**Elastic constant C44, elastic constant C12 and formation energy of crystals of space group I-4**

Listed below are 8 crystals of space group I-4 together with their elastic constant C44, elastic constant C12 and formation energy. These quantities were computed at the PET-MAD-S 1.6 level, and UPET was used for all calculations.

| crystal | C44 (GPa) | C12 (GPa) | formation energy (eV/atom) |
|---|---|---|---|
| TiSi5N8 | 158 | 225.50 | -1.2199 |
| HfSi5N8 | 138 | 246.19 | -1.1962 |
| GeSn5N8 | 82 | 106.24 | 0.1740 |
| TaZn2BAs4 | 37 | 61.61 | -0.0256 |
| CdCu2SiSe4 | 32 | 51.82 | -0.4581 |
| Cu2HgSiSe4 | 32 | 51.52 | -0.3322 |
| MgAg2GeS4 | 20 | 49.26 | -0.6746 |
| Cd5Te4Se | 19 | 30.06 | -0.6130 |

Among the crystals considered, HfSi5N8 has the highest elastic constant C12, at 246.19 GPa, while the lowest elastic constant C12, 30.06 GPa, is obtained for Cd5Te4Se. A higher elastic constant C44 is generally accompanied by a higher elastic constant C12, although the trend is not strict. An exception is found for TiSi5N8 and HfSi5N8. The elastic constant C44 of TiSi5N8 is higher (158 GPa against 138 GPa), yet its elastic constant C12 is lower (225.50 GPa against 246.19 GPa). A mean elastic constant C12 of 192.64 GPa is obtained for the 3 crystals that contain nitrogen, and one of 48.85 GPa for the remaining crystals.